# Crystals of space group R3c: elastic constant C44, maximum zone-centre phonon frequency without LO shift, Young's modulus and mean nearest-neighbour distance

Please find below the elastic constant C44, maximum zone-centre phonon frequency without LO shift, Young's modulus and mean nearest-neighbour distance of 12 crystals of space group R3c, which I calculated with PET-MAD-S 1.6 in UPET.

| crystal | C44 (GPa) | max. phonon at Γ, no LO shift (cm⁻¹) | Young's modulus (GPa) | mean nearest-neighbour distance (Å) |
|---|---|---|---|---|
| CaHgI3 | 6.7 | 165.7 | 10.76 | 3.145 |
| SrHgBr3 | 10.4 | 140.1 | 17.72 | 3.026 |
| CaHgBr3 | 9.6 | 179.3 | 15.94 | 2.935 |
| Na3AsS3 | 15.2 | 355.9 | 34.95 | 2.506 |
| LiSbS3 | 29.7 | 334.1 | 69.18 | 2.479 |
| SrHgF3 | 14.4 | 372.9 | 30.53 | 2.431 |
| HgPbF3 | 10.2 | 325.1 | 27.74 | 2.421 |
| Cu3AsS3 | 18.9 | 362.6 | 52.40 | 2.251 |
| HfZnO3 | 81.6 | 766.2 | 213.47 | 1.987 |
| LiNbO3 | 53.7 | 860.5 | 157.66 | 1.911 |
| LiAgH3 | 28.7 | 1404.9 | 60.51 | 1.901 |
| ZnSiO3 | 127.8 | 835.0 | 379.47 | 1.816 |

The Young's modulus ranges from 10.76 GPa for CaHgI3 to 379.47 GPa for ZnSiO3. There is a general tendency for the Young's modulus to be higher where the elastic constant C44 is higher. This does not hold for SrHgBr3 and HgPbF3. The elastic constant C44 of SrHgBr3 is higher, at 10.4 GPa against 10.2 GPa, but its Young's modulus is lower, at 17.72 GPa against 27.74 GPa. The 3 crystals that contain oxygen have a mean Young's modulus of 250.20 GPa, the others one of 35.53 GPa.